### Point defects in crystals that contain nickel and their calculated maximum shift of a host atom and outward shift of the neighbours

Using MACE 0.3.16 at the MACE-MPA-0 level, the maximum shift of a host atom and outward shift of the neighbours were computed for 19 point defects in crystals that contain nickel, and the table below reports them.

| crystal | crystal structure | defect | max. shift of a host atom (Å) | mean outward shift of neighbours (Å) |
|---|---|---|---|---|
| Co2NiS4 | spinel | S-on-Co antisite, cell of 28 atoms | 0.10 | 0.088 |
| NiPtTe2 | P-3m1 | Pt-on-Ni antisite, cell of 36 atoms | 0.11 | 0.074 |
| VNiSi | half-Heusler | Ni-on-V antisite, cell of 24 atoms | 0.06 | 0.065 |
| NiO2 | – | O vacancy, sheet, cell of 35 atoms | 0.16 | 0.051 |
| CoNiSi2 | Pmn2_1 | Si-on-Co antisite, −1.5% biaxial strain in the (100) plane, cell of 32 atoms | 0.23 | 0.049 |
| Cs2MnNiI6 | P-3m1 | Cs vacancy, cell of 29 atoms | 0.10 | 0.042 |
| Al3Ni2 | P-3m1 | Ni-on-Al antisite (6-fold site), cell of 30 atoms | 0.11 | 0.029 |
| Ni3W2Si | P6_3/mmc | W vacancy, cell of 35 atoms | 0.08 | 0.002 |
| BaNiRuAs2 | I-4m2 | Ba vacancy, cell of 24 atoms | 0.16 | -0.001 |
| CoNi | R-3m | Co-on-Ni antisite, cell of 32 atoms | 0.01 | -0.005 |
| Al2NiRh | P4/mmm | Ni-on-Al antisite, cell of 32 atoms | 0.08 | -0.007 |
| NiCu2 | Immm | Ni vacancy, cell of 26 atoms | 0.03 | -0.012 |
| Fe2Ni3 | R-3m | Fe vacancy, cell of 34 atoms | 0.03 | -0.024 |
| FeNiB | Ima2 | B-on-Ni antisite, cell of 24 atoms | 0.22 | -0.026 |
| ScNi2 | cubic Laves | Ni-on-Sc antisite, cell of 24 atoms | 0.26 | -0.046 |
| NiPt | P4/mmm | Pt vacancy, cell of 31 atoms | 0.06 | -0.054 |
| Ni4CuAuSn2 | R-3m | Au vacancy, cell of 31 atoms | 0.09 | -0.061 |
| ZrNi2 | cubic Laves | Zr vacancy, cell of 23 atoms | 0.60 | -0.075 |
| NiPd2IrGe2 | P2_1/m | Ir-on-Pd antisite (7-fold site), cell of 24 atoms | 0.13 | -0.127 |

In this table, maximum shift of a host atom and outward shift of the neighbours show no clear relation to each other.